Calculated volume per atom, effective electron mass and formation energy of crystals that contain barium

VASP 6.6.1 calculations at the PBEsol level gave the volume per atom, effective electron mass and formation energy of 15 crystals that contain barium shown in the table.

```
crystal                    volume per atom (Å³)  electron mass (mₑ)  formation energy (eV/atom)
BaSnC2S2N2Cl2 (Pm)                        21.31                 0.9                     -0.6572
BaLiBi (P-6m2)                            32.60                 0.1                     -0.8115
BaCaW2S8 (I-4)                            25.41                 0.9                     -0.9362
BaPtS3 (P6_3/mmc)                         22.77                 0.4                     -1.0537
BaLi2GeSe4 (I-42m)                        24.93                 0.4                     -1.1613
BaHfS3 (cubic perovskite)                 24.11                 0.2                     -1.8787
BaZrPb2O7 (Imma)                          14.50                 0.3                     -1.9155
Ba4TeSe3 (Pm-3m)                          36.94                 0.4                     -1.9735
K2BaGeO4 (I-4)                            19.93                 0.4                     -2.0399
Ba3Sc2S6 (I4/mmm)                         26.94                 0.9                     -2.0579
BaGaBCl2O3 (P6_3/m)                       16.39                 0.5                     -2.2383
Ba3SrSn2O8 (Amm2)                         15.87                 0.4                     -2.4896
Ba3Hf2SnO9 (P4/mmm)                       14.18                 0.4                     -3.1352
Ba2SrZr2Nb2O12 (R-3m)                     14.24                 0.6                     -3.1707
BaCaHf2O6 (Pm)                            14.00                 0.5                     -3.4338
```

The highest formation energy in the table is that of BaSnC2S2N2Cl2, -0.6572 eV/atom, and the lowest is that of BaCaHf2O6, -3.4338 eV/atom. For most crystals in the table, a larger volume per atom corresponds to a higher formation energy. One exception is Ba4TeSe3. Its volume per atom is larger than that of BaSnC2S2N2Cl2 (36.94 Å³ against 21.31 Å³), but its formation energy, -1.9735 eV/atom, is lower than that of BaSnC2S2N2Cl2, -0.6572 eV/atom. Of the crystals in the table, 7 contain oxygen. Their mean formation energy is -2.6319 eV/atom, while that of the others is -1.3163 eV/atom.